**Young's modulus, bulk modulus and elastic constant C44 of crystals of space group Pm-3m**

The table lists Young's modulus, bulk modulus and elastic constant C44 for 15 crystals of space group Pm-3m. All values were calculated with r2SCAN in the unnamed code.

| crystal | Young's modulus (GPa) | bulk modulus (GPa) | C44 (GPa) |
|---|---|---|---|
| Na3TlTe3 | 18.2 | 24 | 3 |
| Li3TlTe3 | 29.8 | 28 | 7 |
| CaSn3Se4 | 76.2 | 53 | 19 |
| CaSn3Se3S | 76.6 | 54 | 19 |
| Mg3InC | 106.6 | 67 | 44 |
| Ca3SnO | 120.1 | 60 | 56 |
| Sc3InC | 208.7 | 104 | 88 |
| YB6 | 228.1 | 179 | 42 |
| YGa3N4 | 295.9 | 190 | 158 |
| ZrHf3N4 | 412.0 | 278 | 128 |
| VO | 419.8 | 282 | 128 |
| Sc3ZrN4 | 425.1 | 229 | 176 |
| ZrV3N4 | 436.3 | 301 | 141 |
| TaO | 443.3 | 283 | 146 |
| TaMo3C4 | 469.5 | 344 | 148 |

The elastic constant C44 and the Young's modulus tend to rise together. Crystals with a higher elastic constant C44 mostly have a higher Young's modulus. Not every pair fits. For YGa3N4, the elastic constant C44 is 158 GPa, higher than the 141 GPa of ZrV3N4. Its Young's modulus of 295.9 GPa is lower than the 436.3 GPa of ZrV3N4. The highest elastic constant C44 belongs to Sc3ZrN4, at 176 GPa. The lowest belongs to Na3TlTe3, at 3 GPa. The 4 crystals that contain nitrogen have a mean elastic constant C44 of 151 GPa. The others average 64 GPa.